Computed net spin moment per atom, density of states near the Fermi level and surface energy of films with (110) faces

Below are the net spin moment per atom, density of states near the Fermi level and surface energy of 15 films with (110) faces. Every value was computed with PBEsol using VASP.

```
crystal        crystal structure    film  net moment per atom (μB)  DOS within 0.2 eV of the Fermi level (states/eV per atom)  surface energy (J/m²)
Mn2CoPd(110)              P4/mmm   4.1 Å                       2.3                                                      1.127                  2.126
GdC2(110)                 I4/mmm   5.2 Å                       2.3                                                      0.374                  0.774
Fe2Ni(110)                I4/mmm   5.2 Å                       2.1                                                      1.080                  2.762
MnCo(110)              CsCl type   7.9 Å                       1.9                                                      1.189                  2.750
Cr3Te4(110)                 C2/m  11.2 Å                       1.4                                                      0.372                  0.639
FeNi2(110)                I4/mmm   7.0 Å                       1.3                                                      1.079                  2.680
Co2Ag(110)                I4/mmm   5.7 Å                       1.2                                                      0.847                  1.880
MnAl(110)                 P4/mmm  15.5 Å                       1.2                                                      0.662                  2.181
MnAu4(110)                  I4/m   4.5 Å                       0.9                                                      0.316                  1.312
CoAg(110)                 P4/nmm   7.7 Å                       0.9                                                      0.633                  1.541
CoNiPd2(110)                Pmm2   4.3 Å                       0.8                                                      1.262                  1.826
Co2NiMo2(110)             I4/mmm   3.7 Å                       0.7                                                      1.239                  2.795
Co2Rh2Ru(110)             I4/mmm   5.6 Å                       0.7                                                      1.536                  2.927
CoCu2(110)                I4/mmm   3.5 Å                       0.6                                                      0.738                  2.008
ScTaFeRu(110)               P4mm   4.4 Å                       0.3                                                      1.276                  2.361
```

Broadly speaking, crystals whose surface energy is higher mostly have a higher density of states near the Fermi level too. This does not hold for FeNi2(110) and CoNiPd2(110). The surface energy of FeNi2(110) is higher (2.680 J/m² against 1.826 J/m²), but its density of states near the Fermi level of 1.079 states/eV per atom is lower than the 1.262 states/eV per atom of CoNiPd2(110).